Calculated band gaps are given for 6 crystals of space group P2_13. The calculations used PBE0@PBE and were run in GPAW. The input structures were relaxed with PBEsol prior to this work. Mean atomic masses in the table are derived from the formulae, not from the calculations.

```
crystal  band gap (eV)  mean atomic mass (u)
HfSO              4.78                    76
SnSO              1.56                    56
NaIO3             5.83                    40
NaBrO3            6.93                    30
NaClO3            8.28                    21
NaO3F             6.17                    18
```

A larger band gap mostly goes with a lower mean atomic mass in this set. HfSO and SnSO do not follow this tendency. HfSO has the larger band gap (4.78 eV against 1.56 eV), but its mean atomic mass (76 u) is higher than that of SnSO (56 u). For the series NaClO3 8.28 eV, NaBrO3 6.93 eV, NaIO3 5.83 eV, in which only one element changes down its group, each step lowers the band gap. The largest band gap in the table belongs to NaClO3 (8.28 eV), the smallest to SnSO (1.56 eV).